**Sheets that contain platinum: calculated minimum direct gap, electron affinity and ionisation energy**

I calculated the minimum direct gap, electron affinity and ionisation energy of 8 sheets that contain platinum with PBE, using VASP, and collect the results in the table below.

| crystal | minimum direct gap (eV) | electron affinity (eV) | ionisation energy (eV) |
|---|---|---|---|
| Pt3Se4S2 | 1.6 | 4.395 | 5.881 |
| HfPtSe4 | 1.0 | 4.553 | 5.513 |
| Zr2PtSe3S3 | 0.7 | 4.875 | 5.615 |
| Zr2PtSnSe8 | 0.4 | 5.172 | 5.597 |
| HfPtS4 | 1.2 | 5.182 | 6.107 |
| ZrPtS4 | 1.1 | 5.223 | 6.067 |
| PtO2 | 2.1 | 5.337 | 6.992 |
| Zr2PtSnS8 | 1.0 | 5.427 | 6.385 |

As a rule, though not without exception, a crystal with a higher ionisation energy also has a larger electron affinity here. This does not hold for Pt3Se4S2 and Zr2PtSnSe8. Although Pt3Se4S2 has the higher ionisation energy (5.881 eV against 5.597 eV), its electron affinity (4.395 eV) is smaller than that of Zr2PtSnSe8 (5.172 eV).